The table covers 9 films with (10-10) faces. Each row gives the density of states near the Fermi level and work function as calculated with LDA in GPAW. The crystal structures were relaxed with PBEsol beforehand, and these calculations use those geometries.

| crystal | crystal structure | film | DOS within 0.2 eV of the Fermi level (states/eV per atom) | work function (eV) |
|---|---|---|---|---|
| Ta6Nb3P2N7(10-10) | – | 14 Å, P at the surface | 0.357 | 5.11 |
| PdTe2(10-10) | CdI2 type | 14.0 Å | 0.381 | 5.08 |
| AlCu(10-10) | R-3m | 6.4 Å | 0.322 | 4.49 |
| Ni3BiAs2(10-10) | – | 9 Å, Bi at the surface | 0.731 | 4.36 |
| AuSn(10-10) | NiAs type | 15.0 Å | 0.425 | 4.35 |
| HfAl2(10-10) | P6_3/mmc | 4.5 Å | 0.813 | 4.12 |
| Mg2PtSi(10-10) | – | 7 Å, Mg at the surface | 0.450 | 3.90 |
| Y(10-10) | hcp | 15.6 Å | 1.940 | 3.45 |
| BaMg2(10-10) | – | 11 Å, Mg at the surface | 0.966 | 2.66 |

The work function and the density of states near the Fermi level tend to move in opposite directions in this table. Ta6Nb3P2N7(10-10) has a larger work function than AlCu(10-10) (5.11 eV vs. 4.49 eV), yet the density of states near the Fermi level of Ta6Nb3P2N7(10-10) is higher: 0.357 states/eV per atom vs. 0.322 states/eV per atom. Of all entries, Ta6Nb3P2N7(10-10) has the largest work function (5.11 eV), while the work function of BaMg2(10-10) is smallest (2.66 eV).